This page collects calculated values of density, effective hole mass, minimum direct gap and effective electron mass for 10 crystals that contain gallium. All calculations were carried out in VASP 6.6.1 with PBE+D3(BJ).

```
crystal       structure  density (g/cm³)  hole mass (mₑ)  minimum direct gap (eV)  electron mass (mₑ)
Ga3InSe4             Cm            5.173            0.17                      0.6                0.09
AlGa4In3S8         P3m1            4.075            0.42                      1.2                0.20
GaInSe2             R3m            5.303            0.12                      0.3                0.07
GaIn3S4              Cm            4.509            0.28                      0.8                0.16
Al2Ga2InAs5       I-4m2            4.740            0.12                      0.6                0.05
Ga6In2Te3Se5       P3m1            5.336            0.12                      0.3                0.07
NaGaBr4            Cmcm            3.433            2.03                      3.5                0.54
ZnGa2S4            R-3m            3.934            0.85                      1.2                0.19
AlGaO3              R3c            5.220            1.53                      3.9                0.33
Ga4Se3S             R3m            4.813            0.26                      0.9                0.14
```

The densities range from 3.433 g/cm³ for NaGaBr4 to 5.336 g/cm³ for Ga6In2Te3Se5. Crystals with a larger effective hole mass tend to have a lower density, although the trend is not without exceptions. One departure concerns AlGaO3 and GaIn3S4. The effective hole mass is 1.53 mₑ for AlGaO3 and 0.28 mₑ for GaIn3S4, while the density is 5.220 g/cm³ and 4.509 g/cm³ respectively, so the density of AlGaO3 is higher despite the larger effective hole mass. For the 4 entries that contain selenium, the density averages 5.156 g/cm³. The corresponding mean for the other entries is 4.319 g/cm³.